# Computed net spin moment per atom outside the frozen 4f shells, volume per atom and formation energy for a set of crystals of three elements

We begin with a table of 11 crystals of three elements. It shows the net spin moment per atom outside the frozen 4f shells, volume per atom and formation energy of each crystal, calculated in VASP 6.6.1 with PBE+U.

| crystal | structure | net moment per atom, without frozen 4f (μB) | volume per atom (Å³) | formation energy (eV/atom) |
|---|---|---|---|---|
| ErVO3 | Pnma | 0.00 | 11.46 | −3.315 |
| SmVO4 | I4_1/amd | 0.00 | 14.51 | −3.194 |
| Nd8Co4O17 | C2 | 0.34 | 12.92 | −2.962 |
| SmFeO3 | Pnma | 0.00 | 11.96 | −2.850 |
| PrCoO3 | Pnma | 0.00 | 12.01 | −2.559 |
| Sm2Gd3Si10 | P6/mmm | 0.48 | 19.79 | −0.533 |
| SmGdB12 | P4/mmm | 0.00 | 9.95 | −0.434 |
| GdDyNi2 | Pm | 1.82 | 20.23 | −0.417 |
| EuHoGa6 | P6_3/mmc | 0.87 | 20.31 | −0.402 |
| GdDyAl | Pnma | 2.55 | 26.92 | −0.272 |
| GdErFe4 | P-3m1 | 0.03 | 16.17 | −0.060 |

The 5 crystals that contain oxygen have a mean net spin moment per atom outside the frozen 4f shells of 0.07 μB, while the others have a mean of 0.96 μB. In most cases, a crystal whose volume per atom is larger also has a net spin moment per atom outside the frozen 4f shells that is larger. The tendency does not hold for every pair. Compare SmVO4 and Nd8Co4O17: SmVO4 has the larger volume per atom (14.51 Å³ against 12.92 Å³), while its net spin moment per atom outside the frozen 4f shells is smaller (0.00 μB against 0.34 μB).